# Summary of lattice parameter a and band gap for crystals of space group P4mm

Listed are 9 crystals of space group P4mm with their lattice parameter a and band gap, as calculated by PBEsol+U in SIESTA 5.4.2. The column of mean atomic mass is derived from the chemical formula alone.

| crystal | mean atomic mass (u) | a (Å) | band gap (eV) |
|---|---|---|---|
| MgHfO3 | 50 | 3.94 | 1.9 |
| MgSnO3 | 38 | 3.74 | 1.1 |
| BaSrCu2S2F2 | 57 | 4.01 | 2.1 |
| MgZrO3 | 33 | 3.92 | 2.2 |
| Ba2ZrTiO6 | 51 | 5.76 | 2.5 |
| Ba2TiSnO6 | 54 | 5.75 | 2.1 |
| TiSnPb2O6 | 68 | 4.02 | 1.7 |
| MgTiO3 | 24 | 3.75 | 2.9 |
| HfTiPb2O6 | 74 | 4.03 | 2.1 |

Of the crystals listed, Ba2ZrTiO6 has the largest lattice parameter a, at 5.76 Å, and MgSnO3 the smallest, at 3.74 Å. On the whole, the lattice parameter a is larger where the mean atomic mass is higher, although the tendency is not strict. The tendency does not hold for TiSnPb2O6 compared with Ba2ZrTiO6. With mean atomic mass values of 68 u and 51 u, their lattice parameters a are 4.02 Å and 5.76 Å, so the lattice parameter a of TiSnPb2O6 is smaller.

These results do not show that every crystal listed can be made. Some of them exist only on paper.